Listed here are 12 films with (0001) faces with their density of states near the Fermi level and work function, all calculated at the LDA level using VASP. Relaxation of the structures had been done with PBEsol ahead of these runs.

| crystal | crystal structure | film | DOS within 0.2 eV of the Fermi level (states/eV per atom) | work function (eV) |
|---|---|---|---|---|
| HfCu2P2(0001) | P-3m1 | 18.3 Å | 0.152 | 4.8 |
| Ag(0001) | hcp | 18.8 Å | 0.286 | 4.9 |
| Ge3Sn2Pb3(0001) | – | 11 Å, Ge at the surface | 0.520 | 4.6 |
| SnPb3(0001) | – | 11 Å, Pb at the surface | 0.556 | 4.2 |
| LuAl3(0001) | P6_3/mmc | 9.2 Å | 0.649 | 4.2 |
| Zr3CN(0001) | R-3 | 21.1 Å | 0.702 | 4.8 |
| TaSi2(0001) | P6_222 | 10.9 Å | 0.713 | 4.4 |
| Fe3Sn(0001) | P6_3/mmc | 8.5 Å | 0.764 | 4.8 |
| NbSi2(0001) | P6_222 | 10.9 Å | 0.776 | 4.3 |
| Fe2O3(0001) | R-3c | 6.6 Å | 0.999 | 4.7 |
| Ti3Ag(0001) | P6_3/mmc | 7.2 Å | 1.869 | 4.5 |
| Rh(0001) | hcp | 6.5 Å | 2.080 | 5.7 |

We see no obvious link between density of states near the Fermi level and work function in this set.